### The minimum direct gaps of crystals of four elements

This table gives the minimum direct gaps for 11 crystals of four elements. The values come from calculations with rVV10, done in VASP. The geometry of each crystal was relaxed beforehand, using PBEsol. The mean atomic mass in the table was not calculated. It is taken from the formula.

| crystal | structure | mean atomic mass (u) | minimum direct gap (eV) |
|---|---|---|---|
| Rb2CdPbCl6 | P4/mmm | 70.32 | 2.4 |
| KScTi2O6 | Amm2 | 27.58 | 3.0 |
| Rb2CdPbF6 | P4/mmm | 60.45 | 3.3 |
| K2HgCl2F2 | I4/mmm | 55.38 | 3.3 |
| Rb2CdPbBr6 | P4/mmm | 97.00 | 1.9 |
| YAlInN3 | P3m1 | 45.45 | 2.0 |
| YScTa2O8 | P2 | 51.98 | 4.3 |
| CdCu2SiTe4 | I-42m | 97.25 | 0.4 |
| In2Pb3O5F2 | I4/mmm | 80.77 | 2.1 |
| Tl2Pb3O5F2 | I4/mmm | 95.70 | 1.4 |
| Rb2CdPbI6 | P4/mmm | 125.19 | 1.5 |

The minimum direct gap and the mean atomic mass tend to move in opposite directions. Where the minimum direct gap is larger, the mean atomic mass is mostly lower. Rb2CdPbF6 does not fit the pattern when set beside YAlInN3. Its minimum direct gap is larger (3.3 eV against 2.0 eV). Its mean atomic mass is higher (60.45 u against 45.45 u).

The same holds for YScTa2O8 and KScTi2O6. The minimum direct gap of YScTa2O8 is 4.3 eV, and that of KScTi2O6 is 3.0 eV. So YScTa2O8 has the larger minimum direct gap. But the mean atomic mass of YScTa2O8 is higher, with 51.98 u against 27.58 u. The minimum direct gap ranges from 0.4 eV for CdCu2SiTe4 to 4.3 eV for YScTa2O8. Consider Rb2CdPbF6 3.3 eV, Rb2CdPbCl6 2.4 eV, Rb2CdPbBr6 1.9 eV, Rb2CdPbI6 1.5 eV. Only one element changes, going down its group. The minimum direct gap drops each time.